Calculated maximum gap near the Fermi level and distance to the site's neighbours of point defects in crystals that contain magnesium

Here are 10 point defects in crystals that contain magnesium with their maximum gap near the Fermi level and distance to the site's neighbours, all calculated with PBE in VASP.

```
crystal    crystal structure                      defect  max. gap near the Fermi level (eV)  mean distance to neighbours (Å)
MgZnAl4O8              F-43m  Si-doped, cell of 28 atoms                                3.88                            1.844
MgZnGe2O6                 R3  Ga-doped, cell of 40 atoms                                2.41                            1.975
MgGaInO4                 R3m  Li-doped, cell of 28 atoms                                1.81                            2.039
Mg5ZnO6                 C2/m                     8.33% N                                2.57                            2.144
MgZnO2                P4/mmm                      10% In                                1.16                            2.202
Mg2B2O5                  P-1                    12.5% Ga                                2.84                            2.247
MgCd3S4                P-43m   P-doped, cell of 32 atoms                                1.32                            2.521
Mg5ZnSe6                Cmmm                    16.7% Br                                0.67                            2.845
MgTe             zinc blende  Bi-doped, cell of 32 atoms                                1.69                            2.890
BaMg2Bi2               P-3m1  Cs-doped, cell of 30 atoms                                0.46                            3.707
```

I see a tendency for the maximum gap near the Fermi level to be smaller in crystals whose distance to the site's neighbours is larger. Mg2B2O5 with 12.5% Ga and Li-doped MgGaInO4 go against this: Mg2B2O5 with 12.5% Ga has the larger distance to the site's neighbours (2.247 Å against 2.039 Å), yet its maximum gap near the Fermi level is larger, 2.84 eV against 1.81 eV.